## Exercise: change in volume per atom, maximum atomic spin moment and distance to the site's neighbours across point defects in crystals that contain bismuth

Here 10 point defects in crystals that contain bismuth are compared by their change in volume per atom, maximum atomic spin moment and distance to the site's neighbours, each value calculated with PBE as implemented in the unnamed code.

```
crystal      crystal structure                      defect  change in volume (%)  max. spin moment of an atom (μB)  mean distance to neighbours (Å)
TaNb2BiO10                Amm2  Hf-doped, cell of 28 atoms                 3.998                              0.18                            2.012
ScFe2BiO6                   R3  Ti-doped, cell of 40 atoms                 0.314                              3.66                            2.014
FeRuBi2O6                   R3  Pt-doped, cell of 40 atoms                 0.742                              3.44                            2.063
ScBiO3                     R3c  Mn-doped, cell of 30 atoms                -1.333                              3.15                            2.082
GaBiO3                     R3c                     16.7% N                 1.596                              0.40                            2.110
BiFeO3                     R3c   P-doped, cell of 30 atoms                 4.139                              3.48                            2.222
BiPO5                       Cc  Ge-doped, cell of 42 atoms                -1.418                              0.09                            2.326
AlFe2BiO6                   R3  Pb-doped, cell of 40 atoms                -0.319                              3.51                            2.541
La3GdPt4Bi4              P-43m  Zn-doped, cell of 24 atoms                 1.131                              6.93                            3.057
NaBi                    P4/mmm  Ti-doped, cell of 32 atoms                 0.222                              0.94                            3.320
```

Of all entries, Zn-doped La3GdPt4Bi4 shows the largest maximum atomic spin moment (6.93 μB), while Ge-doped BiPO5 shows the smallest (0.09 μB). Within this table, maximum atomic spin moment and distance to the site's neighbours show no clear relation.